### Crystals of four elements compared by density of states near the Fermi level and formation energy

We calculated the density of states near the Fermi level and formation energy for 8 crystals of four elements, using PBE in VASP 6.6.1, and collected the results in the table that follows. The mean atomic mass column is different from the others, since it comes straight from the formula rather than from any calculation.

| crystal | structure | mean atomic mass (u) | DOS within 0.2 eV of the Fermi level (states/eV per atom) | formation energy (eV/atom) |
|---|---|---|---|---|
| TiNi2WSi4 | P2/m | 57.68 | 0.5 | −0.342 |
| Mn6NiIrN2 | Fm-3m | 60.86 | 1.1 | −0.155 |
| MnFeNi4Pd2 | P-4m2 | 69.80 | 0.7 | −0.097 |
| CaLaCu4Ge4 | C2/m | 72.37 | 0.3 | −0.467 |
| BaSrPd4P4 | C2/m | 77.45 | 0.4 | −0.783 |
| HfRu2MoN2 | P4mm | 84.10 | 0.8 | 0.180 |
| TaW2CN2 | Amm2 | 98.11 | 0.3 | −0.496 |
| Ag3Pt3SnSb | Pmm2 | 143.66 | 0.4 | −0.110 |

The mean density of states near the Fermi level is 0.8 states/eV per atom for the 3 crystals that contain nickel and 0.4 states/eV per atom for all the rest. There is a tendency here: where the formation energy is higher, the density of states near the Fermi level is usually higher too. An exception is MnFeNi4Pd2: its formation energy is higher than that of Mn6NiIrN2 (−0.097 eV/atom against −0.155 eV/atom), yet its density of states near the Fermi level is lower (0.7 states/eV per atom against 1.1 states/eV per atom).